The table lists the mean nearest-neighbour distance, energy above the bulk and ionisation energy of 8 sheets that contain sulfur, calculated with LDA in Quantum ESPRESSO 7.5.

| crystal | form | mean nearest-neighbour distance (Å) | energy above the bulk (J/m²) | ionisation energy (eV) |
|---|---|---|---|---|
| SiS2 | single layer | 2.29 | 0.15 | 6.54 |
| PtS2 | single layer | 2.36 | 0.35 | 6.53 |
| MoS2 | 2 layers | 2.38 | 0.21 | 5.63 |
| WS2 | single layer | 2.38 | 0.20 | 5.93 |
| PtSeS | single layer | 2.41 | 0.40 | 6.06 |
| MoSeS | single layer | 2.42 | 0.25 | 5.82 |
| ZrS2 | 5 layers | 2.53 | 0.22 | 6.34 |
| ZrSeS | 2 layers | 2.57 | 0.20 | 5.86 |

Of all entries, PtSeS has the highest energy above the bulk, at 0.40 J/m², and SiS2 the lowest, at 0.15 J/m². No clear link between energy above the bulk and mean nearest-neighbour distance appears here.